**Table of maximum atomic spin moments for crystals that contain manganese**

In this exercise we work with 8 crystals that contain manganese, whose maximum atomic spin moments were computed at the r2SCAN level in the unnamed plane-wave code. All geometries come from an earlier relaxation with PBE. Unlike the other columns, the mean atomic mass comes from the chemical formula, not from the calculations.

<table>
<tr><th>crystal</th><th>mean atomic mass (u)</th><th>max. spin moment of an atom (μB)</th></tr>
<tr><td>MnAlNiSi (F-43m)</td><td>42</td><td>0.28</td></tr>
<tr><td>MnFe2Co (Imm2)</td><td>56</td><td>3.10</td></tr>
<tr><td>Mn6SnBi (P-6m2)</td><td>82</td><td>3.21</td></tr>
<tr><td>Mn3Fe3O8 (R-3m)</td><td>33</td><td>3.90</td></tr>
<tr><td>Ba2MnHgS4 (P4/mmm)</td><td>82</td><td>3.94</td></tr>
<tr><td>MnCoPdPt (Pmmm)</td><td>104</td><td>3.95</td></tr>
<tr><td>BaMnPbBi (Imm2)</td><td>152</td><td>4.23</td></tr>
<tr><td>Mn3FeTe4 (C2/m)</td><td>91</td><td>4.26</td></tr>
</table>

- Of all entries, Mn3FeTe4 shows the largest maximum atomic spin moment (4.26 μB), while MnAlNiSi shows the smallest (0.28 μB).
- If the rows are compared pairwise, the one with the larger maximum atomic spin moment usually also has the higher mean atomic mass.
- Mn3Fe3O8 runs against this trend. Its maximum atomic spin moment is larger than that of MnFe2Co (3.90 μB against 3.10 μB), yet its mean atomic mass is lower (33 u against 56 u).

Not all of the crystals here need be makeable, and calculations of this kind cannot settle that. Some exist only on paper.